**Calculated effective hole mass and band gap of crystals of four elements**

We calculate the effective hole mass and band gap of 10 crystals of four elements with rSCAN, using VASP, and collect the results in the table below. We take the crystal structures as relaxed with PBE+D3(BJ) and do not relax them again.

| crystal | structure | hole mass (mₑ) | band gap (eV) |
|---|---|---|---|
| W3MoTe4Se4 | Cm | 1.146 | 0.7 |
| Al2HgSiO6 | P-3m1 | 1.430 | 0.7 |
| WMoTe2Se2 | Imm2 | 1.175 | 0.8 |
| W2Mo2Se5S3 | P3m1 | 0.969 | 0.7 |
| W3MoTe2Se6 | Pmm2 | 0.916 | 0.9 |
| BiSb3Te4Se2 | Pm | 0.073 | 0.3 |
| Al2CdSiO6 | P-3m1 | 1.381 | 0.9 |
| Cd2Hg2I5Cl3 | Pmm2 | 0.856 | 1.5 |
| WMoSe2S2 | P-6m2 | 0.720 | 0.6 |
| Cu2WSe2S2 | Fmm2 | 0.702 | 1.3 |

Comparing the effective hole mass with the band gap, we see no consistent pattern.